### Data on films with (100) faces that contain tin: density of states near the Fermi level and work function

Listed here are 9 films with (100) faces that contain tin with their density of states near the Fermi level and work function, all calculated with r2SCAN using VASP 6.6.1. Each structure had first been relaxed with PBE.

| crystal | crystal structure | film | DOS within 0.2 eV of the Fermi level (states/eV per atom) | work function (eV) |
|---|---|---|---|---|
| Si2GeSnC2(100) | I-4m2 | 7.0 Å | 0.229 | 4.6 |
| InAg3Sn2(100) | – | 7 Å, Sn at the surface | 0.545 | 4.3 |
| Cu3Sn(100) | Pmmn | 4.3 Å | 0.516 | 4.6 |
| LaCu2Sn2(100) | P4/nmm | 9.0 Å | 0.506 | 4.1 |
| SnBi(100) | I-4m2 | 15.5 Å | 0.491 | 4.2 |
| Ni3Sn(100) | Pmmn | 4.3 Å | 1.495 | 4.7 |
| AuSn2(100) | Pbca | 3.5 Å | 0.414 | 4.5 |
| CuAg2Sn(100) | Pmn2_1 | 4.7 Å | 0.521 | 4.5 |
| Sc2Ni2Sn(100) | P4/mbm | 7.1 Å | 0.656 | 3.4 |

The highest density of states near the Fermi level in the table belongs to Ni3Sn(100), at 1.495 states/eV per atom, and the lowest to Si2GeSnC2(100), at 0.229 states/eV per atom. There is no evident connection here between work function and density of states near the Fermi level.